The table below lists the formation energy and volume per atom of 11 crystals of the CsCl type, as calculated with HSE06 in VASP 6.6.1. The mean atomic mass is not a result of the calculations but follows directly from the chemical formula.

| crystal | mean atomic mass (u) | formation energy (eV/atom) | volume per atom (Å³) |
|---|---|---|---|
| AuSn | 157.8 | 0.05 | 21.8 |
| RuSi | 64.6 | −0.84 | 12.2 |
| CuAg | 85.7 | 0.09 | 14.9 |
| RuGe | 86.8 | −0.41 | 13.5 |
| AlIr | 109.6 | −1.18 | 13.3 |
| TiPt | 121.5 | −0.86 | 15.7 |
| CuPd | 85.0 | −0.22 | 13.5 |
| TaPt | 188.0 | −0.34 | 16.7 |
| CuAu | 130.3 | −0.07 | 14.8 |
| NbPt | 144.0 | −0.33 | 16.7 |
| AlPt | 111.0 | −1.10 | 14.4 |

The largest volume per atom in the table is found for AuSn, at 21.8 Å³, and the smallest volume per atom for RuSi, at 12.2 Å³. On the whole, a larger volume per atom is accompanied by a higher mean atomic mass, though some exceptions occur. If CuAg is compared with AlIr, the tendency is seen to be reversed. The volume per atom of CuAg (14.9 Å³) is larger than that of AlIr (13.3 Å³), whereas its mean atomic mass (85.7 u) is lower than that of AlIr (109.6 u).